Summary of substitution energy, distance to the site's neighbours and change in volume per atom across point defects in crystals that contain scandium

The table lists substitution energy, distance to the site's neighbours and change in volume per atom for 10 point defects in crystals that contain scandium, calculated with PET-MAD-S 1.6 in UPET.

\begin{tabular}{lrrrrr}
\hline
crystal & crystal structure & defect & substitution energy (eV) & mean distance to neighbours (Å) & change in volume (\%) \\
\hline
Sc3In2N5 & C2/m & Pb-doped, cell of 30 atoms & 6.8 & 2.33 & 2.04 \\
Sc4C3 & I-43d & Ag-doped, cell of 28 atoms & 3.9 & 2.35 & -0.37 \\
ScAlAs2 & R-3m & Sn-doped, cell of 28 atoms & 1.1 & 2.77 & 2.00 \\
Sc7InN8 & C2/m & Y-doped, cell of 48 atoms & 0.8 & 2.33 & 1.31 \\
ScCo3B2 & P6/mmm & Ta-doped, cell of 36 atoms & 0.7 & 2.81 & -0.60 \\
Sc & fcc & Ta-doped, cell of 27 atoms & 0.7 & 3.19 & -1.93 \\
MgSc & CsCl type & Li-doped, cell of 32 atoms & 0.5 & 3.09 & -0.46 \\
ScIr2 & cubic Laves & Y-doped, cell of 24 atoms & -0.2 & 3.14 & 1.07 \\
Sc3Ta3Cd2 & P-4m2 & Zr-doped, cell of 32 atoms & -0.2 & 3.04 & 0.84 \\
ScInSe2 & R3m & Br-doped, cell of 28 atoms & -0.3 & 2.81 & 2.91 \\
\hline
\end{tabular}

The substitution energy is highest for Pb-doped Sc3In2N5 and lowest for Br-doped ScInSe2, at 6.8 eV and -0.3 eV. As a rule, though not without exceptions, a crystal with a higher substitution energy has a smaller distance to the site's neighbours. The comparison between Ta-doped Sc and Br-doped ScInSe2 breaks the pattern. The substitution energy is 0.7 eV for Ta-doped Sc and -0.3 eV for Br-doped ScInSe2, but the distance to the site's neighbours of Ta-doped Sc, 3.19 Å, is larger than the 2.81 Å found for Br-doped ScInSe2.

Defects are neutral, and their energies are for atoms exchanged with the pure elements.